**A table of crystals of space group R-3c with their formation energy, net spin moment per atom and volume per atom**

We consider 11 crystals of space group R-3c. Their formation energy, net spin moment per atom and volume per atom, given in the table, are results of PBE calculations carried out in VASP. The mean atomic mass requires no calculation of the kind described above, since it is fixed by the formula.

<table>
<tr><th>crystal</th><th>formation energy (eV/atom)</th><th>net moment per atom (μB)</th><th>mean atomic mass (u)</th><th>volume per atom (Å³)</th></tr>
<tr><td>RuH3</td><td>0.379</td><td>0.08</td><td>26.0</td><td>6.48</td></tr>
<tr><td>YTiO3</td><td>-3.160</td><td>0.20</td><td>37.0</td><td>11.77</td></tr>
<tr><td>Zn2Al3Fe</td><td>-0.066</td><td>0.08</td><td>44.6</td><td>14.19</td></tr>
<tr><td>GdAlO3</td><td>-3.274</td><td>1.40</td><td>46.4</td><td>10.57</td></tr>
<tr><td>LuNi3Si7</td><td>-0.388</td><td>0.00</td><td>49.8</td><td>13.77</td></tr>
<tr><td>CrAl2Ga3</td><td>-0.020</td><td>0.00</td><td>52.5</td><td>15.12</td></tr>
<tr><td>YFe7Co3</td><td>0.162</td><td>2.01</td><td>59.7</td><td>13.61</td></tr>
<tr><td>Sr2Ni6Rh3</td><td>0.042</td><td>0.32</td><td>76.0</td><td>16.55</td></tr>
<tr><td>Sr2Ni6Au3</td><td>0.018</td><td>0.24</td><td>101.7</td><td>17.64</td></tr>
<tr><td>LaCo3Sn7</td><td>-0.179</td><td>0.00</td><td>104.2</td><td>20.96</td></tr>
<tr><td>Sr2Fe3Au6</td><td>-0.328</td><td>0.00</td><td>138.6</td><td>20.41</td></tr>
</table>

Of the crystals in the table, RuH3 has the highest formation energy, at 0.379 eV/atom, and GdAlO3 the lowest, at -3.274 eV/atom. No clear tendency links the formation energy with the net spin moment per atom in this set of crystals.